### Comparing maximum gap near the Fermi level and change in volume per atom across carbon-doped crystals

I calculated the maximum gap near the Fermi level and change in volume per atom of 8 carbon-doped crystals with PBEsol. The program used was VASP. The results are collected in the table.

\begin{tabular}{lrrrr}
\hline
crystal & crystal structure & defect & max. gap near the Fermi level (eV) & change in volume (\%) \\
\hline
B6PN5 & R3 & C-doped, cell of 48 atoms & 3.042 & 0.3 \\
GaAlN2 & P3m1 & C-doped, cell of 32 atoms & 2.231 & 0.8 \\
GaN & zinc blende & C-doped, cell of 32 atoms & 1.619 & 0.7 \\
TiSi5N8 & Pm & C-doped, cell of 28 atoms & 1.351 & 1.1 \\
Al4GaP5 & R3m & C-doped, cell of 30 atoms & 1.267 & -3.4 \\
Si3Sn3N8 & P-6 & C-doped, cell of 28 atoms & 0.570 & 1.6 \\
Y2GaN3 & P3m1 & C-doped, cell of 24 atoms & 0.516 & 0.8 \\
Si & R-3m & C-doped, +1\% biaxial strain in the (111) plane, cell of 32 atoms & 0.238 & -1.9 \\
\hline
\end{tabular}

C-doped Si3Sn3N8 has a change in volume per atom of 1.6 %. This is the largest change in volume per atom in the table. C-doped Al4GaP5 has the smallest change in volume per atom, at -3.4 %. In this table, the change in volume per atom and the maximum gap near the Fermi level are not clearly related.